## Table of crystals of space group Cmmm that contain fluorine with lattice parameter a, density and lattice parameter b

I computed lattice parameter a, density and lattice parameter b for 11 crystals of space group Cmmm that contain fluorine with MACE-MPA-0, using MACE. The results are in the table. I took the mean atomic mass from the formula, not from the calculations.

```
crystal	a (Å)	density (g/cm³)	mean atomic mass (u)	b (Å)
CrCoCl2F2	6.82	3.7	36.64	8.310
VBiN2F2	6.71	6.2	54.32	7.530
TaNF	6.85	9.2	71.32	7.485
Ca3ZnF8	7.25	3.0	28.13	7.290
CaMgF4	7.01	2.8	23.40	7.170
MgCrF4	6.68	3.4	25.38	6.819
MgFeF4	6.79	3.5	26.02	6.796
CoNiF4	6.73	4.5	32.27	6.715
Mg3FeF8	6.68	3.3	23.40	6.694
Mg3CoF8	6.66	3.4	23.65	6.659
MgNiF4	6.65	3.9	26.50	6.646
```

Of all entries, Ca3ZnF8 has the largest lattice parameter a (7.25 Å) and MgNiF4 the smallest (6.65 Å). Where the lattice parameter b is larger, the lattice parameter a is mostly larger as well. Compare CrCoCl2F2 and Ca3ZnF8. The lattice parameter b of CrCoCl2F2 is larger (8.310 Å against 7.290 Å), but its lattice parameter a, 6.82 Å, is smaller than that of Ca3ZnF8, 7.25 Å. The tendency fails likewise for VBiN2F2 and CaMgF4. Of the two, VBiN2F2 has the larger lattice parameter b (7.530 Å versus 7.170 Å), but its lattice parameter a is smaller, at 6.71 Å versus 7.01 Å.